### Calculated maximum shift of a host atom and outward shift of the neighbours for cadmium vacancies

The maximum shift of a host atom and outward shift of the neighbours given below were computed for 20 cadmium vacancies at the Stillinger-Weber level, with LAMMPS 22 Jul 2025 used for all runs.

```
crystal      crystal structure                                               defect  max. shift of a host atom (Å)  mean outward shift of neighbours (Å)
ZnCdTe2                  P-4m2                         Cd vacancy, cell of 31 atoms                          0.535                                 -0.53
Cd5SeS4                    R3m           Cd vacancy (site 4 of 5), cell of 29 atoms                          0.021                                  0.01
Cd4Te2SeS                  R3m  Cd vacancy (next to 1 S and 3 Se), cell of 31 atoms                          0.055                                  0.05
Zn2Cd2SeS3                P3m1           Cd vacancy (site 1 of 2), cell of 31 atoms                          0.050                                 -0.02
Cd3Se2S                     Cm           Cd vacancy (site 6 of 6), cell of 35 atoms                          0.059                                  0.01
Zn3Cd2SeS4                 R3m           Cd vacancy (site 2 of 2), cell of 29 atoms                          0.495                                 -0.45
Cd7Se2S5                   R3m           Cd vacancy (site 4 of 7), cell of 41 atoms                          0.029                                  0.02
Cd4Se3S                  P-43m                         Cd vacancy, cell of 31 atoms                          0.484                                 -0.33
ZnCd3S4                   P3m1           Cd vacancy (site 2 of 3), cell of 31 atoms                          0.037                                 -0.03
Zn2Cd3TeS4               I-4m2           Cd vacancy (next to 4 S), cell of 29 atoms                          0.027                                  0.02
Zn2CdSeS2                I-4m2                         Cd vacancy, cell of 29 atoms                          0.463                                 -0.46
CdSe                  wurtzite                         Cd vacancy, cell of 35 atoms                          0.004                                  0.00
Zn2Cd3Se2S3                R3m           Cd vacancy (site 1 of 3), cell of 29 atoms                          0.034                                 -0.03
CdS                   wurtzite                         Cd vacancy, cell of 35 atoms                          0.000                                  0.00
Zn5Cd5Te8S2                 Cm           Cd vacancy (site 4 of 5), cell of 39 atoms                          0.568                                 -0.51
ZnCdHgSe3                 Imm2                         Cd vacancy, cell of 29 atoms                          0.560                                 -0.52
Zn3Cd4SeS6                 R3m           Cd vacancy (site 1 of 4), cell of 41 atoms                          0.493                                 -0.47
Cd3HgTe3S                 P3m1  Cd vacancy (next to 3 S and 1 Te), cell of 31 atoms                          0.157                                  0.11
ZnCd4Te3S2                 R3m  Cd vacancy (next to 1 S and 3 Te), cell of 29 atoms                          0.443                                 -0.31
Cd3Hg2S5                   R3m           Cd vacancy (site 3 of 3), cell of 29 atoms                          0.005                                  0.00
```

A larger outward shift of the neighbours mostly goes together with a smaller maximum shift of a host atom in this table. Exceptions exist, such as the Cd vacancy in Cd3HgTe3S compared with the Cd vacancy in CdSe. The outward shift of the neighbours of the Cd vacancy in Cd3HgTe3S (0.11 Å) is larger than that of the Cd vacancy in CdSe (0.00 Å), but its maximum shift of a host atom (0.157 Å) is larger than 0.004 Å. Of the crystals listed, 11 contain zinc. Their mean maximum shift of a host atom is 0.337 Å, against 0.090 Å for the remainder.